I ran PBEsol calculations in GPAW 26.7.0 for 8 crystals of three elements, and the table gives the densities of states near the Fermi level that came out of them. The geometries were fixed in advance by a relaxation with PBE, and these calculations used them as they were. I did not calculate the mean atomic mass. It comes directly from the chemical formula.

```
crystal,DOS within 0.2 eV of the Fermi level (states/eV per atom),mean atomic mass (u)
Ta4Nb2N3 (C2/m),0.38,106
Ni3Sn3Sb (Cm),0.45,93
Al3GaAu2 (Pmmm),0.39,91
TaCo2Cu (P4/mmm),0.66,91
Ga4As3N (Cmmm),0.45,65
BiFeO3 (R3c),0.59,63
Ti4PdSi (P-6m2),0.92,54
CrMoO6 (P4/mmm),0.53,30
```

I find the highest density of states near the Fermi level for Ti4PdSi, 0.92 states/eV per atom, and the lowest for Ta4Nb2N3, 0.38 states/eV per atom. A higher density of states near the Fermi level usually goes with a lower mean atomic mass here. Compare TaCo2Cu with CrMoO6. Although TaCo2Cu has the higher density of states near the Fermi level, 0.66 states/eV per atom against 0.53 states/eV per atom, its mean atomic mass of 91 u is higher than that of CrMoO6, 30 u.